# Crystals of space group P-6m2 that contain tellurium: calculated lattice parameter a and density

This table gives lattice parameter a and density for 11 crystals of space group P-6m2 that contain tellurium. The values are not measured. They were calculated with LDA, using Quantum ESPRESSO 7.5. The mean atomic mass follows from the chemical formula alone, so it is not a calculated result.

| crystal | mean atomic mass (u) | a (Å) | density (g/cm³) |
|---|---|---|---|
| WTeSe | 130.1 | 3.36 | 9.98 |
| WTeS | 114.5 | 3.30 | 9.34 |
| ReWTe2S2 | 114.9 | 3.36 | 9.28 |
| WMoTe4 | 131.7 | 3.49 | 9.05 |
| WMoTe2Se2 | 115.5 | 3.36 | 8.84 |
| NbWTe2Se2 | 115.0 | 3.44 | 8.62 |
| WMoTe2S2 | 99.9 | 3.30 | 8.18 |
| MoTeSe | 100.8 | 3.36 | 7.77 |
| ScNbTe4 | 108.0 | 3.63 | 6.78 |
| InTe | 121.2 | 4.26 | 6.03 |
| Ca2TeS | 60.0 | 5.01 | 3.12 |

If we take the 7 crystals that contain tungsten, their average lattice parameter a is 3.37 Å. The remaining crystals average 4.06 Å. In general, the lattice parameter a is smaller where the density is higher, although there are exceptions. WMoTe4 and MoTeSe do not follow this tendency. WMoTe4 has the higher density (9.05 g/cm³ against 7.77 g/cm³), but its lattice parameter a is larger (3.49 Å against 3.36 Å). Likewise, WTeSe does not follow the tendency when set against WMoTe2S2. With 9.98 g/cm³, WTeSe has the higher density, while WMoTe2S2 has 8.18 g/cm³. The lattice parameter a of WTeSe, however, is larger: 3.36 Å, where WMoTe2S2 has 3.30 Å. Whether each of these crystals can be made is not something this kind of calculation can tell. Some of them exist only on paper.